Crystals of space group Pnma: band gaps

For 9 crystals of space group Pnma, we calculated the band gaps with LDA, running GPAW. Here is what came out. All geometries come from an earlier relaxation with PBE+D3(BJ). The mean atomic mass in the table follows from the formula alone, so no calculation was needed for it.

| crystal | band gap (eV) | mean atomic mass (u) |
|---|---|---|
| BiSCl | 1.632 | 92.2 |
| BiSI | 1.578 | 122.6 |
| SbSBr | 1.496 | 77.9 |
| Bi2S3 | 1.074 | 102.8 |
| YCuS2 | 0.965 | 54.1 |
| InSeBr | 0.902 | 91.2 |
| Bi2Se3 | 0.769 | 131.0 |
| CuBiS2 | 0.408 | 84.2 |
| Bi2Te3 | 0.258 | 160.2 |

As far as this table goes, the mean atomic mass and the band gap look unrelated. BiSCl comes out on top for band gap with 1.632 eV, while Bi2Te3 sits at the bottom with 0.258 eV.